### Minimum direct gap and volume per atom of crystals that contain arsenic

Consider the 14 crystals that contain arsenic in the table below, whose minimum direct gap and volume per atom have been obtained from LAK calculations run in VASP.

| crystal | structure | minimum direct gap (eV) | volume per atom (Å³) |
|---|---|---|---|
| AlGaIn2Sb3As | Amm2 | 0.2 | 32.043 |
| In4As3P | Cm | 0.5 | 29.138 |
| In4As3P | R3m | 0.4 | 29.104 |
| In3As2P | P3m1 | 0.5 | 28.862 |
| Al3Sb2As | P3m1 | 0.9 | 28.297 |
| In5As2P3 | I-4m2 | 0.9 | 27.983 |
| AlGaIn2As4 | P3m1 | 0.5 | 26.794 |
| Al3InSbAs3 | Ima2 | 1.2 | 26.745 |
| AlInAsP | P3m1 | 1.5 | 25.028 |
| Al2GaAs3 | P3m1 | 1.8 | 23.648 |
| Al4As3P | Pmm2 | 2.2 | 22.805 |
| Ga2AsP | R3m | 1.6 | 22.443 |
| Al5BAs6 | P3m1 | 0.7 | 22.065 |
| OsAs2 | Pnnm | 1.2 | 17.555 |

As a rule, though not without exceptions, a larger volume per atom goes together with a smaller minimum direct gap in this table. AlInAsP and Al5BAs6 go against this tendency. AlInAsP has the larger volume per atom (25.028 Å³ against 22.065 Å³), yet its minimum direct gap is larger: 1.5 eV against 0.7 eV. We find another departure from the pattern in Al2GaAs3 and OsAs2. With 23.648 Å³, the volume per atom of Al2GaAs3 is larger than the 17.555 Å³ of OsAs2, and yet the minimum direct gap of Al2GaAs3, 1.8 eV, is larger than that of OsAs2, 1.2 eV. Although the volume per atom of Ga2AsP (22.443 Å³) is close to that of Al5BAs6 (22.065 Å³), the two crystals differ clearly in minimum direct gap, with 1.6 eV and 0.7 eV. The volume per atom is largest for AlGaIn2Sb3As, at 32.043 Å³, and smallest for OsAs2, at 17.555 Å³. For the 8 crystals that contain indium, the volume per atom averages 28.212 Å³, whereas the remaining crystals have a mean of 22.802 Å³.

Calculations of this kind do not show whether all of these crystals can actually be made, and some of them exist only on paper.